Listed here are 9 crystals of three elements together with their degree of spin polarisation near the Fermi level and maximum atomic spin moment, which were obtained from LDA calculations in SIESTA 5.4.2. All crystal structures were relaxed beforehand with rVV10. Unlike the other columns, the mean atomic mass comes from the formula alone, not from the calculations.

| crystal | structure | mean atomic mass (u) | degree of spin polarisation (%) | max. spin moment of an atom (μB) |
|---|---|---|---|---|
| V2Pb2Te5 | P-3m1 | 128.25 | 92.45 | 2.2 |
| Pt2MoS6 | C2/m | 75.39 | 33.47 | 1.0 |
| MnPSe3 | C2/m | 64.56 | 27.17 | 4.4 |
| Mn2Pb2Te5 | P-3m1 | 129.14 | 72.67 | 3.9 |
| IrMoSe4 | P2/m | 100.68 | 23.08 | 1.1 |
| CoPd5I2 | I4/mmm | 105.60 | 55.05 | 2.3 |
| VPt2S6 | C2/m | 70.38 | 93.82 | 1.1 |
| CrPS3 | C2/m | 35.83 | 16.31 | 2.7 |
| Cr2Pb2Te5 | P-3m1 | 128.49 | 64.68 | 3.3 |

With 4.4 μB, MnPSe3 shows the largest maximum atomic spin moment in the table, while the smallest maximum atomic spin moment, 1.0 μB, belongs to Pt2MoS6. No clear relation between the maximum atomic spin moment and the mean atomic mass is apparent in this table. The 3 crystals that contain sulfur have a mean maximum atomic spin moment of 1.6 μB, compared with 2.9 μB for the rest.